# Mean nearest-neighbour distance, Young's modulus, elastic constant C11 and density for a set of crystals that contain aluminium

The following table summarises the mean nearest-neighbour distance, Young's modulus, elastic constant C11 and density of 16 crystals that contain aluminium, each calculated with PET-MAD-S 1.6+D3(BJ) as implemented in UPET 0.3.1.

| crystal | structure | mean nearest-neighbour distance (Å) | Young's modulus (GPa) | C11 (GPa) | density (g/cm³) |
|---|---|---|---|---|---|
| GaAlAs2 | P3m1 | 2.4442 | 101 | 129.3 | 4.54 |
| AlGa3In3As7 | R3m | 2.4797 | 83 | 109.1 | 5.28 |
| AlGa2As3 | I-4m2 | 2.4420 | 101 | 129.5 | 4.81 |
| AlGa4Sb5 | I-4 | 2.6455 | 71 | 83.2 | 5.32 |
| Al2InF9 | P4/mmm | 1.8567 | 138 | 287.2 | 3.38 |
| Al3Ga4As7 | R3m | 2.4428 | 101 | 130.3 | 4.66 |
| Al2InAs3 | I-4m2 | 2.4814 | 88 | 119.2 | 4.49 |
| AlGa4Sb5 | R3m | 2.6440 | 71 | 94.7 | 5.32 |
| Al5Sb4As | I-4 | 2.5671 | 77 | 88.9 | 4.18 |
| Al5GaN6 | P31m | 1.8867 | 309 | 381.5 | 3.82 |
| AlGa2As3 | P3m1 | 2.4413 | 101 | 130.3 | 4.81 |
| GaAlP2 | P3m1 | 2.3537 | 124 | 154.5 | 3.27 |
| Y5AlAs6 | P-6m2 | 2.7736 | 44 | 81.4 | 4.43 |
| Al3Ga5Te8 | P3m1 | 2.5631 | 40 | 75.4 | 4.93 |
| AlGa2Sb3 | P3m1 | 2.6462 | 70 | 94.8 | 5.14 |
| Al4GaN5 | R3m | 1.8895 | 316 | 408.5 | 3.91 |

Looking down the table, one sees that the Young's modulus mostly follows the elastic constant C11: crystals with a higher elastic constant C11 usually have a higher Young's modulus. A comparison of AlGa2Sb3 with Al5Sb4As runs against this tendency: AlGa2Sb3 has a higher elastic constant C11 (94.8 GPa against 88.9 GPa), and yet its Young's modulus, 70 GPa, is lower than the 77 GPa of Al5Sb4As.